# Calculation results for films that contain cobalt, maximum atomic spin moment and surface energy

The table lists the maximum atomic spin moment and surface energy of 7 films that contain cobalt. All values were calculated with PBE in GPAW 26.7.0 with local orbitals.

| crystal | crystal structure | film | max. spin moment of an atom (μB) | surface energy (J/m²) |
|---|---|---|---|---|
| CoRu2Sn(110) | Heusler | 8.8 Å | 1.9 | 1.717 |
| CoCu3(110) | Fm-3m | 6.1 Å | 1.6 | 1.885 |
| Co3Ag(111) | Cu3Au type | 4.3 Å | 1.9 | 1.814 |
| Al2CoRh(110) | P4/mmm | 6.2 Å | 0.4 | 2.050 |
| FeCo(110) | CsCl type | 8.0 Å | 2.8 | 2.883 |
| Co3Cu(111) | Cu3Au type | 4.1 Å | 1.8 | 2.441 |
| MnGaCo2(110) | Heusler | 4.0 Å | 3.6 | 2.284 |

In surface energy, FeCo(110) leads the table with 2.883 J/m². CoRu2Sn(110) comes last with 1.717 J/m². Sorting by the surface energy does not sort the maximum atomic spin moment in any clear way.